Defect formation energy, gap between filled and empty levels, maximum shift of a host atom and outward shift of the neighbours for a set of selenium vacancies

The table lists the defect formation energy, gap between filled and empty levels, maximum shift of a host atom and outward shift of the neighbours of 10 selenium vacancies. All values were calculated with rev-vdW-DF2 in VASP.

| crystal | crystal structure | defect | defect formation energy (eV) | gap between filled and empty levels (eV) | max. shift of a host atom (Å) | mean outward shift of neighbours (Å) |
|---|---|---|---|---|---|---|
| Mo2Te2SeS | P3m1 | Se vacancy (site 1 of 2), cell of 35 atoms | 3.3 | 0.00 | 0.11 | 0.046 |
| SnSe2 | CdI2 type | Se vacancy, cell of 26 atoms | 1.3 | 0.00 | 0.22 | 0.216 |
| W2Mo2Te3Se5 | P3m1 | Se vacancy (site 4 of 5), cell of 35 atoms | 3.4 | 0.00 | 0.06 | −0.058 |
| GeSb2Te2Se2 | R3m | Se vacancy (next to 3 Sb), cell of 27 atoms | 1.5 | 0.07 | 0.15 | −0.070 |
| PdPtSe2S2 | P2_1 | Se vacancy (site 1 of 2), cell of 23 atoms | 2.4 | 0.07 | 0.36 | −0.070 |
| Bi2SeO5 | Aem2 | Se vacancy, cell of 31 atoms | 6.3 | 0.48 | 1.06 | 0.517 |
| W2TeSe3 | P3m1 | Se vacancy (site 2 of 3), cell of 23 atoms | 3.1 | 0.52 | 0.15 | −0.118 |
| CdPbSe2 | P3m1 | Se vacancy (site 2 of 4), cell of 31 atoms | 2.3 | 0.52 | 0.55 | −0.536 |
| WSe2 | P6_3/mmc | Se vacancy, −4.5% biaxial strain in the (0001) plane, cell of 23 atoms | 2.1 | 0.62 | 0.10 | −0.074 |
| WMo3Se8 | P-6m2 | Se vacancy (site 1 of 4), cell of 35 atoms | 3.1 | 0.75 | 0.09 | −0.086 |

The outward shift of the neighbours and the gap between filled and empty levels tend to move in opposite directions. Where the outward shift of the neighbours is larger, the gap between filled and empty levels is mostly smaller. The Se vacancy in Bi2SeO5 does not fit the pattern when set beside the Se vacancy in W2Mo2Te3Se5. Its outward shift of the neighbours is larger (0.517 Å against −0.058 Å). Its gap between filled and empty levels is larger (0.48 eV against 0.00 eV).

The tendency also fails for the Se vacancy in WMo3Se8 and the Se vacancy in CdPbSe2. Of the two, the Se vacancy in WMo3Se8 has the larger outward shift of the neighbours, −0.086 Å against −0.536 Å. Even so, its gap between filled and empty levels of 0.75 eV is larger than the value of 0.52 eV for the Se vacancy in CdPbSe2. The outward shift of the neighbours is largest for the Se vacancy in Bi2SeO5, with 0.517 Å. It is smallest for the Se vacancy in CdPbSe2, with −0.536 Å. The defects are neutral. Their energies are for atoms exchanged with the pure elements.